Results for crystals of space group Fm-3m: elastic constant C11, volume per atom and elastic constant C44

We calculated elastic constant C11, volume per atom and elastic constant C44 for 7 crystals of space group Fm-3m with PBEsol. VASP was used for all runs. The results are listed below.

| crystal | C11 (GPa) | volume per atom (Å³) | C44 (GPa) |
|---|---|---|---|
| K2NbBiO6 | 336.81 | 13.545 | 76 |
| Ba2ZrSnO6 | 299.35 | 14.300 | 89 |
| InAg3 | 101.23 | 17.821 | 59 |
| Ag3Sn | 94.14 | 18.329 | 49 |
| Li3Ga | 38.07 | 15.501 | 33 |
| Li3Ag | 30.09 | 16.160 | 22 |
| Tl2PtCl6 | 29.65 | 25.236 | 11 |

In most cases, the crystal with the larger volume per atom has the lower elastic constant C11. InAg3 and Li3Ga go against this tendency. InAg3 has the larger volume per atom of the two (17.821 Å³ against 15.501 Å³). Yet its elastic constant C11 is higher: 101.23 GPa against 38.07 GPa. Of all crystals listed, Tl2PtCl6 has the largest volume per atom (25.236 Å³) and K2NbBiO6 the smallest (13.545 Å³).